Listed here are 8 crystals that contain sulfur with their volume per atom, reflectance at 589 nm, effective electron mass and effective hole mass. These are calculated values, obtained with r2SCAN in VASP, not measurements.

```
crystal     structure  volume per atom (Å³)  reflectance at 589 nm (%)  electron mass (mₑ)  hole mass (mₑ)
CuInS2          P-4m2                 21.21                       26.2                0.08             0.2
Ga4InAg3S8       P4/m                 21.09                       25.5                0.54             0.9
CaAg2S2         P-3m1                 20.74                       21.6                0.20             0.5
ZnS            P6_3mc                 19.56                       18.1                0.20             0.4
ScAg2AsS4        P2/m                 19.18                       44.2                0.20             0.2
CuCSN          P6_3mc                 16.94                       17.4                0.76             0.8
Be8S7O           Imm2                 13.96                       15.5                0.62             0.8
Be4SO3           Imma                  9.01                        9.9                0.55             0.8
```

- Broadly, the reflectance at 589 nm follows the volume per atom: a larger volume per atom mostly goes with a higher reflectance at 589 nm.
- One exception is Ga4InAg3S8. Its volume per atom is larger than that of ScAg2AsS4 (21.09 Å³ against 19.18 Å³), yet its reflectance at 589 nm is lower (25.5 % against 44.2 %).
- The reflectance at 589 nm ranges from 9.9 % for Be4SO3 to 44.2 % for ScAg2AsS4.
- For the 3 crystals that contain silver, the mean reflectance at 589 nm comes to 30.4 %. The remaining crystals give a mean of 17.4 %.